# Point defects in crystals that contain yttrium, with computed maximum atomic spin moment and gap between filled and empty levels

The following values of maximum atomic spin moment and gap between filled and empty levels were computed for 8 point defects in crystals that contain yttrium. All calculations were performed with HSE06 in VASP. Prior to these calculations, each crystal structure was relaxed with PBEsol.

<table>
<tr><th>crystal</th><th>crystal structure</th><th>defect</th><th>max. spin moment of an atom (μB)</th><th>gap between filled and empty levels (eV)</th></tr>
<tr><td>Y2TaNbO8</td><td>P2</td><td>Ta-on-Y antisite (site 2 of 2), cell of 24 atoms</td><td>0.727</td><td>0.314</td></tr>
<tr><td>YScTa2O8</td><td>P2</td><td>Y-on-Ta antisite (site 2 of 2), cell of 24 atoms</td><td>0.612</td><td>0.744</td></tr>
<tr><td>YScInN3</td><td>P3m1</td><td>Y vacancy, cell of 23 atoms</td><td>0.314</td><td>0.000</td></tr>
<tr><td>YScNb2O8</td><td>P2</td><td>Nb interstitial, cell of 25 atoms</td><td>0.304</td><td>1.132</td></tr>
<tr><td>YAl7N8</td><td>Cmmm</td><td>12.5% C</td><td>0.286</td><td>0.000</td></tr>
<tr><td>Y2O3</td><td>P-3m1</td><td>H interstitial, cell of 31 atoms</td><td>0.197</td><td>0.000</td></tr>
<tr><td>YAl5N6</td><td>P3m1</td><td>Pb-doped, cell of 36 atoms</td><td>0.195</td><td>1.041</td></tr>
<tr><td>YAsO4</td><td>I4_1/amd</td><td>Y interstitial, cell of 37 atoms</td><td>0.146</td><td>1.095</td></tr>
</table>

If the H interstitial in Y2O3 is compared with Pb-doped YAl5N6, the values of maximum atomic spin moment, 0.197 μB and 0.195 μB, are seen to be close, while those of gap between filled and empty levels, 0.000 eV and 1.041 eV, are not. When the maximum atomic spin moment is compared with the gap between filled and empty levels, no consistent pattern is found for these crystals.